For 10 crystals that contain tellurium, the band gaps were calculated at the r2SCAN+rVV10 level using the unnamed code. The results are collected in the following table. The mean atomic mass follows from the formula alone and is not computed.

| crystal | band gap (eV) | mean atomic mass (u) |
|---|---|---|
| HgTe (P3_221) | 0.7 | 164.09 |
| BaTe (CsCl type) | 1.1 | 132.47 |
| SnTe (rock salt) | 0.1 | 123.16 |
| RhTe2 (P-3m1) | 0.0 | 119.37 |
| SrTe (CsCl type) | 0.8 | 107.61 |
| TiTe2 (CdI2 type) | 0.0 | 101.02 |
| LiInTe2 (chalcopyrite) | 1.9 | 94.24 |
| K2Te (antifluorite) | 2.5 | 68.60 |
| TeO2 (P4_12_12) | 3.4 | 53.20 |
| Li2Te (antifluorite) | 2.9 | 47.16 |

Crystals with a higher mean atomic mass tend to have a smaller band gap. The trend does not hold for every pair. BaTe has the higher mean atomic mass (132.47 u against 101.02 u), yet its band gap is larger than that of TiTe2 (1.1 eV against 0.0 eV).